## Table of mean nearest-neighbour distance, shear modulus, transverse speed of sound and Grüneisen parameter for crystals of space group P4/mmm

Calculations with PBEsol, carried out in VASP, gave the mean nearest-neighbour distance, shear modulus, transverse speed of sound and Grüneisen parameter of 7 crystals of space group P4/mmm shown in the table.

```
crystal,mean nearest-neighbour distance (Å),shear modulus (GPa),transverse speed of sound (km/s),Grüneisen parameter at 300 K
K2NiCl4,2.461,9,1.94,1.375
Y2CuIr,2.944,43,2.16,1.704
LuBi2BrO4,2.389,43,2.18,1.383
LiScPd2,2.723,43,2.45,1.798
Y2AsP,2.839,59,3.37,1.457
RuOsSi2,2.534,129,3.34,2.248
ZrTiC2,2.246,173,5.41,1.711
```

The mean nearest-neighbour distance and the shear modulus did not show any consistent trend with respect to each other in this set.